## Comparison of crystals that contain aluminium by calculated bulk modulus, mean nearest-neighbour distance and elastic constant C11

The table collects the calculated bulk modulus, mean nearest-neighbour distance and elastic constant C11 of 8 crystals that contain aluminium, obtained with CHGNet 0.3.0 as implemented in the chgnet package.

```
crystal,structure,bulk modulus (GPa),mean nearest-neighbour distance (Å),C11 (GPa)
GaAlP2,P-4m2,73.60,2.3838,102.68
AlP,wurtzite,81.82,2.3853,95.43
ScAl2,cubic Laves,70.94,2.8318,82.95
Al2O3,R-3c,219.54,1.8756,399.72
Sr2VAlO6,Fm-3m,156.04,2.0757,232.08
Al2Au,antifluorite,105.62,2.6221,113.21
DyAl2,cubic Laves,78.57,2.9411,95.22
Al2MoO6,P4_2/mnm,179.64,1.9234,231.58
```

An inverse relation between mean nearest-neighbour distance and elastic constant C11 is seen: the crystals with a larger mean nearest-neighbour distance mostly show a lower elastic constant C11. The tendency does not hold for Sr2VAlO6 and Al2MoO6. With a mean nearest-neighbour distance of 2.0757 Å, Sr2VAlO6 exceeds Al2MoO6 (1.9234 Å), but its elastic constant C11, 232.08 GPa, is higher than that of Al2MoO6, 231.58 GPa. The largest mean nearest-neighbour distance in the table is found for DyAl2 (2.9411 Å), and the smallest mean nearest-neighbour distance for Al2O3 (1.8756 Å).